This table gives calculated values, not measured ones: the Fermi velocity, mean nearest-neighbour distance and density of states near the Fermi level of 10 crystals of space group R3m that contain carbon, obtained with LDA in GPAW. Unlike the other columns, the mean atomic mass requires no calculation beyond the formula.

```
crystal  mean atomic mass (u)  mean Fermi velocity (×10⁵ m/s)  mean nearest-neighbour distance (Å)  DOS within 0.2 eV of the Fermi level (states/eV per atom)
HfTaSiC                 99.88                            4.35                                 2.31                                                      0.573
HfWSiC                 100.61                            3.91                                 2.26                                                      0.428
ZrHfC                   93.91                            4.04                                 2.24                                                      0.476
HfTaC                  123.82                            4.20                                 2.18                                                      0.597
WC                      97.93                            4.63                                 2.16                                                      0.416
HfTiC                   79.46                            3.37                                 2.14                                                      0.545
HfMoC                   95.48                            3.40                                 2.13                                                      0.635
Ge3C                    57.48                            4.46                                 2.11                                                      0.152
Si2GeC                  35.20                            8.40                                 2.02                                                      0.233
TaSiC2                  58.26                            3.70                                 1.75                                                      0.426
```

Where the mean atomic mass is higher, the mean nearest-neighbour distance is mostly larger too. The tendency does not hold between HfTaC and HfTaSiC: the mean atomic mass is 123.82 u for HfTaC and 99.88 u for HfTaSiC, but the mean nearest-neighbour distance is 2.18 Å for HfTaC and 2.31 Å for HfTaSiC, so HfTaC has the smaller mean nearest-neighbour distance.

A further exception is WC. Compared with ZrHfC, it shows a higher mean atomic mass (97.93 u versus 93.91 u) but a mean nearest-neighbour distance that is smaller (2.16 Å versus 2.24 Å). The largest mean nearest-neighbour distance belongs to HfTaSiC (2.31 Å), the smallest to TaSiC2 (1.75 Å).